# Table of density of states near the Fermi level and maximum atomic spin moment for point defects in crystals that contain iron

This entry collects 12 point defects in crystals that contain iron. For each one I list the density of states near the Fermi level and maximum atomic spin moment, calculated in SIESTA 5.4.2 at the LDA level. The crystal structures had been relaxed with PBEsol before these calculations.

| crystal | crystal structure | defect | DOS within 0.4 eV of the Fermi level (states/eV per atom) | max. spin moment of an atom (μB) |
|---|---|---|---|---|
| Fe4CoNi3 | Cmmm | 16.7% Pt | 1.11 | 2.499 |
| Fe3Co4Ni5 | Pmm2 | 25% Au | 0.90 | 2.781 |
| Cr2FeS4 | spinel | Ti-doped, cell of 28 atoms | 0.66 | 2.751 |
| Fe5Co4Ni | Cmmm | 10% Mn | 0.99 | 2.907 |
| Fe3Sn | P6_3/mmc | 25% Pb | 0.80 | 2.251 |
| FeCoB2 | Pmn2_1 | 12.5% Al | 0.58 | 0.883 |
| FeNiB2 | I-4m2 | 10% Cu | 0.57 | 0.967 |
| KFeF3 | I4/mcm | F vacancy (site 2 of 2), cell of 29 atoms | 0.68 | 3.607 |
| FeNiPd2 | P2/m | Ni-on-Pd antisite (next to 4 Fe, 2 Ni and 6 Pd), cell of 32 atoms | 1.05 | 2.966 |
| MnIn2FeO6 | P-6m2 | O vacancy (next to 3 Fe), cell of 29 atoms | 0.35 | 3.351 |
| AlFeCo2 | P4/mmm | 25% Mo | 0.84 | 2.600 |
| FeAgO2 | R-3m | 25% Mn | 0.57 | 2.279 |

Sorting by the density of states near the Fermi level does not bring the maximum atomic spin moment into any recognisable order. I split the table: the 5 crystals that contain nickel average 0.92 states/eV per atom in density of states near the Fermi level, the remaining ones 0.64 states/eV per atom. Similar density of states near the Fermi level, different maximum atomic spin moment: FeCoB2 with 12.5% Al has 0.58 states/eV per atom and 0.883 μB, FeAgO2 with 25% Mn has 0.57 states/eV per atom and 2.279 μB.